## Computed effective hole mass, band gap, effective electron mass and volume per atom across crystals that contain silicon

We report the effective hole mass, band gap, effective electron mass and volume per atom of 8 crystals that contain silicon, calculated at the r2SCAN level with VASP 6.6.1. No conclusion on whether these crystals can be made follows from the calculations, and some have never been made.

```
crystal           hole mass (mₑ)  band gap (eV)  electron mass (mₑ)  volume per atom (Å³)
Zn2SiSnN4 (Pc)               0.9          1.990               0.219                 11.81
SrSi6N8 (Imm2)               1.5          3.708               1.643                 11.73
Si3GeC2N8 (Pm)               1.0          2.052               0.481                  9.26
ZrHfSi2O8 (Amm2)             1.5          3.582               0.411                 11.13
SiO2 (Fddd)                  2.4          6.397               0.520                 13.65
Si8Ge7C (C2)                 0.2          0.599               0.283                 19.52
HfSi2C3 (P3m1)               0.4          0.849               0.856                 12.14
Hf2SiSnO8 (Cmm2)             1.9          3.659               0.644                 11.09
```

Effective hole masses range from 0.2 mₑ for Si8Ge7C to 2.4 mₑ for SiO2. Where the band gap is larger, the effective hole mass is usually larger too. This does not hold for SrSi6N8 and Hf2SiSnO8: SrSi6N8 has the larger band gap (3.708 eV against 3.659 eV), but its effective hole mass is smaller (1.5 mₑ against 1.9 mₑ). Among the 3 crystals that contain oxygen, the mean effective hole mass is 1.9 mₑ. For all others it is 0.8 mₑ.